**Crystals that contain boron, calculated effective electron mass, minimum direct gap, volume per atom and formation energy**

The table lists the effective electron mass, minimum direct gap, volume per atom and formation energy of 14 crystals that contain boron, calculated with PBEsol in VASP 6.6.1.

| crystal | electron mass (mₑ) | minimum direct gap (eV) | volume per atom (Å³) | formation energy (eV/atom) |
|---|---|---|---|---|
| Al2GaBP4 (Pmm2) | 0.416 | 0.70 | 17.95 | -0.322 |
| GaB4As5 (Cm) | 0.291 | 0.63 | 15.16 | 0.014 |
| B4Sb2AsP (Cm) | 0.304 | 0.91 | 15.06 | 0.140 |
| BAs (wurtzite) | 0.311 | 2.13 | 13.61 | -0.020 |
| B5Sb2AsN2 (C2) | 0.271 | 0.80 | 11.47 | 0.236 |
| AlInBN3 (Cm) | 0.315 | 1.74 | 10.07 | -0.689 |
| YAlB2N4 (P3m1) | 1.587 | 1.38 | 9.51 | -0.729 |
| Al2GaBN4 (Pm) | 0.344 | 3.66 | 9.48 | -1.052 |
| AgBO2 (I-42d) | 0.480 | 1.56 | 9.14 | -1.479 |
| LiMgBO3 (C2/c) | 0.527 | 4.61 | 9.00 | -2.505 |
| ScAl2B3N6 (P31m) | 0.821 | 3.57 | 8.79 | -0.977 |
| B2CS (I-42d) | 0.354 | 1.18 | 8.71 | -0.241 |
| ZnCdB4H16 (Cmm2) | 0.406 | 3.62 | 8.42 | -0.016 |
| AlB3N4 (P-43m) | 0.401 | 3.43 | 6.96 | -1.116 |

The formation energy ranges from -2.505 eV/atom for LiMgBO3 to 0.236 eV/atom for B5Sb2AsN2. The formation energy mostly falls as the effective electron mass rises, being lower in crystals whose effective electron mass is larger. Against this, Al2GaBP4 has a larger effective electron mass than Al2GaBN4 (0.416 mₑ against 0.344 mₑ) but a higher formation energy (-0.322 eV/atom against -1.052 eV/atom).